# Comparing point defects in crystals that contain antimony by defect formation energy and maximum gap near the Fermi level

Below are 15 point defects in crystals that contain antimony with their defect formation energy and maximum gap near the Fermi level, as calculated in CP2K 2026.2 with LDA.

| crystal | crystal structure | defect | defect formation energy (eV) | max. gap near the Fermi level (eV) |
|---|---|---|---|---|
| AlSb | zinc blende | Al interstitial, cell of 33 atoms | 2.833 | 0.932 |
| TiCdSb2S6 | R3 | Sb vacancy (site 1 of 2), cell of 29 atoms | 2.558 | 0.338 |
| BiSbTeSe2 | – | Sb vacancy, sheet, cell of 19 atoms | 2.540 | 0.662 |
| Al3SbAs2 | Imm2 | As-on-Al antisite (next to 2 As and 2 Sb), cell of 30 atoms | 1.961 | 0.357 |
| Sb2Te2Se | R-3m | Sb vacancy, cell of 34 atoms | 1.947 | 0.200 |
| SnBiSbTe4 | R3m | Bi vacancy, cell of 27 atoms | 1.620 | 0.355 |
| BiSb5Te6Se3 | Cm | Te vacancy (site 5 of 6), cell of 44 atoms | 1.600 | 0.382 |
| BiSbTe2Se | Cm | Se vacancy (3-fold site), cell of 29 atoms | 1.595 | 0.247 |
| Bi3SbTe6 | – | Te-on-Bi antisite (site 1 of 3), sheet, cell of 20 atoms | 1.143 | 0.295 |
| Al5SbAs3P | R3m | Sb-on-P antisite, cell of 40 atoms | 0.869 | 0.241 |
| Sb2TeSeS | R3m | Se-on-S antisite, cell of 35 atoms | 0.227 | 0.330 |
| Bi3SbTe4SeS | – | Sb-on-Bi antisite (next to 1 Se and 5 Te), sheet, cell of 20 atoms | 0.182 | 0.766 |
| GeBiSbTe4 | R3m | Sb-on-Bi antisite, cell of 28 atoms | 0.173 | 0.218 |
| BiSb3Se6 | – | Bi-on-Sb antisite (site 1 of 3), sheet, cell of 20 atoms | −0.234 | 0.598 |
| ScGe2SbTe5 | P3m1 | Sc-on-Sb antisite, cell of 36 atoms | −2.690 | 0.538 |

In this table the maximum gap near the Fermi level and the defect formation energy do not seem to be related in any clear way. The defect formation energy ranges from −2.690 eV for the Sc-on-Sb antisite in ScGe2SbTe5 up to 2.833 eV for the Al interstitial in AlSb. These are neutral defects, with energies given for exchange of atoms with the pure elements.